Calculated maximum shift of a host atom and defect formation energy for point defects in crystals that contain hafnium

This covers 7 point defects in crystals that contain hafnium. For each one the table gives maximum shift of a host atom and defect formation energy, calculated with MACE-MPA-0 in MACE.

```
crystal,crystal structure,defect,max. shift of a host atom (Å),defect formation energy (eV)
HfTaTe2S2,–,"Hf vacancy, sheet, cell of 35 atoms",0.269,3.5
Zr2HfTiO8,I-42m,"O vacancy (4-fold site), cell of 23 atoms",0.191,5.3
HfTi2CN2,P-3m1,"N interstitial, cell of 25 atoms",0.185,2.2
Hf2CN,R-3m,"Hf vacancy, cell of 51 atoms",0.127,4.8
HfTiS4,Pc,"Ti-on-Hf antisite, cell of 24 atoms",0.114,1.0
Hf3CN2,P2_1/m,"C vacancy, cell of 23 atoms",0.060,2.3
Hf,fcc,"H interstitial, cell of 28 atoms",0.043,-0.7
```

- For maximum shift of a host atom, the Hf vacancy in HfTaTe2S2 is at the top with 0.269 Å. The H interstitial in Hf is at the bottom with 0.043 Å.
- Defect formation energy and maximum shift of a host atom tend to go together. Where the defect formation energy is higher, the maximum shift of a host atom is usually larger too.
- It doesn't hold for every pair. The O vacancy in Zr2HfTiO8 has a defect formation energy of 5.3 eV and the Hf vacancy in HfTaTe2S2 one of 3.5 eV. Still, the maximum shift of a host atom of the O vacancy in Zr2HfTiO8 (0.191 Å) is smaller than that of the Hf vacancy in HfTaTe2S2 (0.269 Å).

The energies are for neutral defects, with atoms exchanged with the pure elements.